**Calculated mean nearest-neighbour distance and density of crystals that contain mercury**

The table that follows gathers 17 crystals that contain mercury together with their mean nearest-neighbour distance and density. The values are not measured but calculated, with PBEsol as implemented in VASP. I have included the mean atomic mass for reference. It is taken from the formula, not computed.

| crystal | structure | mean nearest-neighbour distance (Å) | density (g/cm³) | mean atomic mass (u) |
|---|---|---|---|---|
| HgBi2 | Fmmm | 3.05 | 11.633 | 206.2 |
| ZnHgPt2Si4 | P-3m1 | 2.50 | 9.066 | 96.1 |
| CdHg3S4 | Pm-3m | 2.73 | 8.636 | 105.3 |
| Hg4TeSe2S | Cm | 2.51 | 8.104 | 140.0 |
| Hg4TeSe2S | Pm | 2.62 | 7.894 | 140.0 |
| Hg6TeSeS4 | P3m1 | 2.58 | 7.735 | 128.2 |
| MgHgTe2 | Imma | 2.96 | 7.454 | 120.0 |
| Cu2HgSiO4 | Pmn2_1 | 1.81 | 7.358 | 52.5 |
| Zn3Hg5Se4S4 | Cm | 2.48 | 6.916 | 102.7 |
| Zn2CdHg3Te6 | P3m1 | 2.73 | 6.891 | 134.2 |
| Cd3Hg2Te5 | I-4m2 | 2.81 | 6.645 | 137.6 |
| MgZnHg2Se4 | P-4m2 | 2.55 | 6.319 | 100.8 |
| Zn5HgTeSe5 | P3m1 | 2.47 | 5.960 | 87.5 |
| Cd5HgSe4S2 | P3m1 | 2.59 | 5.813 | 95.2 |
| KHg | P-1 | 3.24 | 5.554 | 119.8 |
| ZnHgSnS4 | I-4 | 2.37 | 5.126 | 73.3 |
| Rb2HgWF6 | Fm-3m | 2.35 | 4.969 | 66.9 |

No crystal in the table exceeds KHg in mean nearest-neighbour distance (3.24 Å), and none falls below Cu2HgSiO4 (1.81 Å). I find that mean atomic mass and mean nearest-neighbour distance tend to rise together: where the mean atomic mass is higher, the mean nearest-neighbour distance is usually larger as well. I note an exception in Hg4TeSe2S (Cm) and CdHg3S4. Although Hg4TeSe2S (Cm) has a higher mean atomic mass (140.0 u) than CdHg3S4 (105.3 u), its mean nearest-neighbour distance of 2.51 Å is smaller than the 2.73 Å found for CdHg3S4.